Computed mean nearest-neighbour distance and band gap for a set of crystals that contain gallium

This table summarises the mean nearest-neighbour distance and band gap of 11 crystals that contain gallium. Each value comes from an r2SCAN calculation run in GPAW 26.7.0.

| crystal | structure | mean nearest-neighbour distance (Å) | band gap (eV) |
|---|---|---|---|
| ScGaN2 | P3m1 | 2.0000 | 2.59 |
| Al2GaSb2P | P3m1 | 2.5131 | 0.57 |
| AlGa4InAs6 | P3m1 | 2.4756 | 0.57 |
| Li2Ga2SiGe | P-4m2 | 2.5561 | 0.15 |
| V4GaTe8 | F-43m | 2.6576 | 0.00 |
| GaInAs2 | R-3m | 2.7174 | 0.00 |
| ScGa2 | P6/mmm | 2.6433 | 0.00 |
| TiGaNi | P-62m | 2.4826 | 0.00 |
| Ga2Hg | antifluorite | 2.7753 | 0.00 |
| Ga3BiAs2 | I-4m2 | 2.5276 | 0.00 |
| AlGaRh2 | Heusler | 2.5961 | 0.00 |

At 2.7753 Å, the mean nearest-neighbour distance of Ga2Hg is the largest in the set. At the other end, ScGaN2 has a mean nearest-neighbour distance of 2.0000 Å. The band gap and the mean nearest-neighbour distance broadly move in opposite directions: crystals with a larger band gap mostly show a smaller mean nearest-neighbour distance. Li2Ga2SiGe and TiGaNi go against this tendency. Li2Ga2SiGe has the larger band gap (0.15 eV against 0.00 eV), yet its mean nearest-neighbour distance is larger (2.5561 Å against 2.4826 Å).